### Worked example: density of states near the Fermi level and work function of films with (110) faces that contain germanium

A table of 11 films with (110) faces that contain germanium is given below, with the density of states near the Fermi level and work function of each. These quantities were computed with PBE, and CP2K was used for the calculations. The crystal structures used here had been relaxed beforehand with a different method, PBEsol.

| crystal | crystal structure | film | DOS within 0.2 eV of the Fermi level (states/eV per atom) | work function (eV) |
|---|---|---|---|---|
| LaPtGe(110) | I4_1md | 6.0 Å | 0.69 | 3.44 |
| TiSiGe(110) | F222 | 8.4 Å | 0.56 | 4.01 |
| TiNbGe4(110) | F222 | 8.6 Å | 0.66 | 4.12 |
| TiTaSi3Ge(110) | – | 8 Å, Ge at the surface | 0.53 | 4.28 |
| TiTaSi2Ge2(110) | F222 | 8.4 Å | 0.60 | 4.29 |
| WSiGe(110) | I4mm | 9.2 Å | 0.59 | 4.34 |
| HfTiSi2Ge2(110) | F222 | 6.5 Å | 0.44 | 4.59 |
| Al2Pt3Ge(110) | – | 13 Å, Ge at the surface | 0.40 | 4.61 |
| Al6Ni5Ru5Ge4(110) | – | 10 Å, Ge at the surface | 0.35 | 4.76 |
| NiPtSiGe(110) | Pmm2 | 9.5 Å | 0.23 | 4.79 |
| Ga5Pt6Ge(110) | – | 10 Å, Ge at the surface | 0.39 | 4.82 |

The density of states near the Fermi level ranges from 0.23 states/eV per atom for NiPtSiGe(110) to 0.69 states/eV per atom for LaPtGe(110). In general, the density of states near the Fermi level tends to be lower where the work function is larger. This is a tendency, not a strict rule. Not all crystals follow the trend, as TiTaSi2Ge2(110) and TiSiGe(110) show. The work function is larger for TiTaSi2Ge2(110) (4.29 eV versus 4.01 eV), but the density of states near the Fermi level of TiTaSi2Ge2(110), 0.60 states/eV per atom, is higher than that of TiSiGe(110), 0.56 states/eV per atom. A further exception is found for WSiGe(110) and TiTaSi3Ge(110). The larger work function is held by WSiGe(110) (4.34 eV against 4.28 eV), yet its density of states near the Fermi level is higher: 0.59 states/eV per atom compared with 0.53 states/eV per atom for TiTaSi3Ge(110).